## Point defects in crystals that contain aluminium: distance to the site's neighbours and change in volume per atom

The table below lists the distance to the site's neighbours and change in volume per atom of 13 point defects in crystals that contain aluminium, calculated with MACE-MPA-0 in MACE.

| crystal | crystal structure | defect | mean distance to neighbours (Å) | change in volume (%) |
|---|---|---|---|---|
| LaAl3Au | I4mm | Pd-doped, cell of 25 atoms | 2.4921 | -0.33 |
| AlBO3 | R-3c | Sn-doped, cell of 40 atoms | 2.0897 | 2.38 |
| Al2In2SbAs3 | R3m | Hg-doped, cell of 32 atoms | 2.7257 | 1.39 |
| Al3Pd4Ge | R3 | Ga-doped, cell of 32 atoms | 2.6323 | -0.16 |
| AlInO3 | R32 | 12.5% Sn | 2.1196 | -0.10 |
| Al5Ni3 | C2/m | 16.7% Fe | 2.6538 | 0.38 |
| CaAl2 | cubic Laves | 12.5% La | 3.3543 | 0.66 |
| AlInP2 | P3m1 | S-doped, cell of 36 atoms | 2.5730 | -0.22 |
| Ti4AlCdC2 | P-6m2 | Zn-doped, cell of 32 atoms | 2.9774 | 0.19 |
| MnAl2Si | P6_3/mmc | Zn-doped, cell of 32 atoms | 2.6324 | 0.04 |
| AlIn2N3 | P3m1 | S-doped, cell of 36 atoms | 2.5261 | 3.21 |
| Al2GaIn3N6 | Cm | P-doped, cell of 24 atoms | 2.2427 | 4.87 |
| AlGaIn4As2P4 | C222 | Sn-doped, cell of 24 atoms | 2.7618 | 1.61 |

The change in volume per atom ranges from -0.33 % for Pd-doped LaAl3Au to 4.87 % for P-doped Al2GaIn3N6. Comparing the distance to the site's neighbours with the change in volume per atom, there is no clear relation between them for this set of crystals. With distances to the site's neighbours of 2.5730 Å and 2.5261 Å, S-doped AlInP2 and S-doped AlIn2N3 hardly differ in this respect. In change in volume per atom, though, they are clearly apart: -0.22 % for S-doped AlInP2 and 3.21 % for S-doped AlIn2N3.